The table below lists the surface energy and mean nearest-neighbour distance of 11 films with (001) faces, calculated with MACE-MPA-0+D3(BJ) in MACE 0.3.16.

| crystal | crystal structure | film | surface energy (J/m²) | mean nearest-neighbour distance (Å) |
|---|---|---|---|---|
| MgS(001) | rock salt | 10.4 Å | 0.71 | 2.53 |
| SnS2(001) | Fd-3m | 10.3 Å | 0.58 | 2.53 |
| PtSnS(001) | P2_13 | 12.2 Å | 1.08 | 2.48 |
| AlAs(001) | Pa-3 | 7.0 Å | 0.62 | 2.43 |
| AgP2(001) | P2_1/c | 14.2 Å | 1.20 | 2.26 |
| HfO2(001) | P4_2/mnm | 6.4 Å | 1.83 | 1.96 |
| YNbO4(001) | P2/c | 5.3 Å | 1.04 | 1.95 |
| TaAlO4(001) | P2/c | 4.9 Å | 1.42 | 1.84 |
| LuVO4(001) | I4_1/a | 8.2 Å | 0.99 | 1.83 |
| Al2O3(001) | C2/m | 22.0 Å | 1.75 | 1.78 |
| SiGeO4(001) | P2_1/c | 9.4 Å | 2.01 | 1.74 |

On the whole, the surface energy runs against the mean nearest-neighbour distance: where the mean nearest-neighbour distance is larger, the surface energy is usually lower. This does not hold for AgP2(001) and LuVO4(001). Although the mean nearest-neighbour distance of AgP2(001) is larger (2.26 Å compared with 1.83 Å), its surface energy is higher (1.20 J/m² compared with 0.99 J/m²).